I ran 12 crystals that contain selenium through VASP 6.6.1 at the r2SCAN+D3(BJ) level. The table gives their formation energy and band gap. The mean atomic mass only depends on the formula. It isn't one of the calculated values.

| crystal | structure | mean atomic mass (u) | formation energy (eV/atom) | band gap (eV) |
|---|---|---|---|---|
| Pt6Te6SeS5 | P31m | 120.85 | -0.39 | 0.0 |
| HfPt2TeSe2S3 | Cm | 105.60 | -0.77 | 0.0 |
| Ga5SbTe7Se2 | P3m1 | 101.43 | -0.24 | 0.0 |
| TaSn3Se8 | C2/m | 97.40 | -0.52 | 0.0 |
| Mo5Te2Se8 | Cm | 91.11 | -0.65 | 1.0 |
| Ga2Ag2TeSe3 | P3m1 | 89.96 | -0.06 | 0.0 |
| ZrSe2 | I4_1/amd | 83.06 | -1.43 | 0.2 |
| Ga4TeSe3 | P2/m | 80.43 | -0.60 | 1.1 |
| Zr3TiSe8 | Pmm2 | 79.44 | -1.37 | 0.6 |
| TiSe3 | P2_1/m | 71.20 | -0.97 | 0.2 |
| NbMo3Se2S6 | Pm | 60.92 | -1.02 | 0.0 |
| MgSe | rock salt | 51.64 | -1.49 | 2.5 |

Crystals with a higher mean atomic mass mostly have a higher formation energy as well. It's a tendency, not a rule. It doesn't hold for every pair. HfPt2TeSe2S3 has a mean atomic mass of 105.60 u and Ga2Ag2TeSe3 one of 89.96 u. Still, the formation energy of HfPt2TeSe2S3 (-0.77 eV/atom) is lower than that of Ga2Ag2TeSe3 (-0.06 eV/atom). Mo5Te2Se8 and Ga2Ag2TeSe3 have nearly the same mean atomic mass, 91.11 u and 89.96 u. Their formation energies differ clearly: -0.65 eV/atom against -0.06 eV/atom.